The table below gives the calculated ionisation energy, band gap and electron affinity of 7 films that contain silicon, obtained with LDA in GPAW. Before the calculations, the structures were relaxed using r2SCAN.

```
crystal	crystal structure	film	ionisation energy (eV)	band gap (eV)	electron affinity (eV)
Si3N4(0001)	P6_3/m	7.3 Å	5.995	1.89	4.1
SiO2(10-10)	R32	4.6 Å	7.107	4.01	3.1
SiC(10-10)	wurtzite	8.0 Å, H-capped	5.112	2.85	2.3
Si4GeSn(11-20)	P3m1	8.1 Å, H-capped	4.771	1.11	3.7
CdSiTeC(11-20)	R3m	5.8 Å	5.434	0.69	4.7
SiGe(110)	zinc blende	4.0 Å, H-capped	5.004	2.18	2.8
Si5Sn(11-20)	P3m1	7.9 Å, H-capped	4.800	1.09	3.7
```

The largest electron affinity belongs to CdSiTeC(11-20) (4.7 eV), the smallest electron affinity to SiC(10-10) (2.3 eV). On the whole, the electron affinity is smaller where the band gap is larger. Not every pair fits. Si3N4(0001) has a band gap of 1.89 eV and Si5Sn(11-20) one of 1.09 eV, yet the electron affinity of Si3N4(0001) (4.1 eV) is larger than that of Si5Sn(11-20) (3.7 eV).